Below, the distance to the site's neighbours, substitution energy and change in volume per atom are listed for 6 vanadium-doped crystals. These values were obtained from calculations with MACE-MPA-0 in MACE 0.3.16.

| crystal | crystal structure | defect | mean distance to neighbours (Å) | substitution energy (eV) | change in volume (%) |
|---|---|---|---|---|---|
| GaMo2C | P6_3/mmc | V-doped, cell of 32 atoms | 2.00 | -0.880 | -0.632 |
| TiTaC2 | R-3m | V-doped, cell of 32 atoms | 2.17 | 0.317 | -1.216 |
| Hf5Si3N | P6_3/mcm | V-doped, cell of 36 atoms | 2.66 | 0.436 | -1.265 |
| Ti | hcp | V-doped, cell of 36 atoms | 2.87 | 0.529 | -0.592 |
| HfTiSi2 | P2_1/m | V-doped, cell of 32 atoms | 2.62 | 0.861 | -1.479 |
| ZnCdTeSe | P3m1 | V-doped, cell of 32 atoms | 2.67 | 1.495 | 0.819 |

The substitution energy is highest for V-doped ZnCdTeSe (1.495 eV) and lowest for V-doped GaMo2C (-0.880 eV). A tendency can be seen for the substitution energy to be higher where the distance to the site's neighbours is larger.

This does not hold for V-doped Hf5Si3N and V-doped HfTiSi2. The distance to the site's neighbours of V-doped Hf5Si3N is larger (2.66 Å against 2.62 Å), but its substitution energy is lower, at 0.436 eV against 0.861 eV. Similar values of distance to the site's neighbours, 2.66 Å for V-doped Hf5Si3N and 2.67 Å for V-doped ZnCdTeSe, go here with clearly different substitution energies: 0.436 eV and 1.495 eV.